This table summarizes formation energies of 15 crystals that contain mercury, as computed at the PBEsol level with VASP 6.6.1. The mean atomic mass is not a calculated result but follows from the formula.

```
crystal              formation energy (eV/atom)  mean atomic mass (u)
HgSnPb2Te4 (I4/mmm)                       −0.25                 155.5
ZnCd2HgSe2S2 (Aem2)                       −0.51                  89.1
TlHg (CsCl type)                          −0.02                 202.5
CeHgSn (P6_3mc)                           −0.46                 153.1
Cd4HgTe5 (Cm)                             −0.33                 128.8
ZnCdHgSe3 (P3m1)                          −0.45                 102.5
Hg2SeS (Pmmn)                             −0.08                 128.1
Cd3Hg3SeS5 (P3m1)                         −0.38                  98.2
Zn3HgSe4 (Cm)                             −0.53                  89.1
Cd4Hg2Te5Se (P3m1)                        −0.31                 130.6
Cd4HgTe5 (R3m)                            −0.33                 128.8
Na2HgSn (F-43m)                           −0.24                  91.3
Mg2ZnHgO4 (P4/mmm)                        −1.63                  47.3
CaHg5 (P6/mmm)                            −0.19                 173.8
Zn2HgTe2S (P3m1)                          −0.31                 103.1
```

With −0.02 eV/atom, the formation energy of TlHg is the highest in the set. At the other end, Mg2ZnHgO4 has −1.63 eV/atom. Where the mean atomic mass is higher, the formation energy is usually higher too. This does not hold for CeHgSn and Na2HgSn: CeHgSn has the higher mean atomic mass (153.1 u against 91.3 u), but its formation energy is lower (−0.46 eV/atom against −0.24 eV/atom).